**Computed shear modulus and longitudinal speed of sound for a set of crystals of space group C2/m**

UPET 0.3.1 calculations at the PET-MAD-S 1.6 level supplied the shear modulus and longitudinal speed of sound of the 19 crystals of space group C2/m collected here.

```
crystal	shear modulus (GPa)	longitudinal speed of sound (km/s)
Cd2As2O7	37.6	5.37
Sn2Pb2Te3Se	21.3	3.11
Cs2BiSbTe4	12.6	2.71
YScN2	133.5	8.09
ZnPtSe2	19.5	3.08
WMo2N3	174.4	6.86
Cs2SiS4	8.2	2.90
Ga2In3N5	99.4	6.46
ZrTa3C2	106.3	5.26
Hg2Sn2Te3Se	16.0	2.89
Zr3HfN4	131.0	6.63
Y2Sc3N5	138.6	8.33
Hf2TiNbC4	178.3	6.99
ZrTa4C5	148.4	5.94
Y6AlInN8	93.4	6.87
Mg3SbAs	19.8	4.45
Sc3In2N5	124.8	7.70
ZrTi2SnS8	29.5	4.95
TiAl6W	96.8	6.90
```

Cs2BiSbTe4 has the lowest longitudinal speed of sound in the set, 2.71 km/s, while that of Y2Sc3N5 is the highest, at 8.33 km/s. Crystals with a higher longitudinal speed of sound tend to have a higher shear modulus as well.

One pair that goes against it is TiAl6W and ZrTa4C5. Although TiAl6W has the higher longitudinal speed of sound, 6.90 km/s compared with 5.94 km/s, its shear modulus of 96.8 GPa is lower than the 148.4 GPa of ZrTa4C5. A close match in longitudinal speed of sound does not guarantee one in shear modulus. Hf2TiNbC4 (6.99 km/s) and TiAl6W (6.90 km/s) show this, with shear moduli of 178.3 GPa and 96.8 GPa.